For 12 crystals of space group I4/mmm, the table gives the net spin moment per atom and mean nearest-neighbour distance. These are calculated values, obtained with PBEsol in VASP 6.6.1. The mean atomic mass column is read off the formula of each crystal and was not calculated.

```
crystal     mean atomic mass (u)  net moment per atom (μB)  mean nearest-neighbour distance (Å)
LiReBiSb                  130.97                      0.04                                 2.86
Cs2CuCl4                   67.31                      0.08                                 2.68
CeGa2Ag2                   99.06                      0.12                                 2.65
Ru2Ge3                     84.01                      0.17                                 2.59
Ce3Hg                     155.24                      0.29                                 3.25
YAl8Fe4                    40.63                      0.39                                 2.56
Co2Si                      48.65                      0.48                                 2.32
KFe2Sb2                    78.86                      0.81                                 2.74
SrFe2Bi2                  123.45                      0.99                                 2.83
Co8Pt                      74.06                      1.50                                 2.41
Ca2Eu2As2O                 78.56                      2.00                                 2.60
CaEuBi                    133.67                      2.48                                 3.24
```

If we sort the crystals by net spin moment per atom, their mean nearest-neighbour distance follows no clear pattern. The net spin moment per atom is largest for CaEuBi, at 2.48 μB, and smallest for LiReBiSb, at 0.04 μB.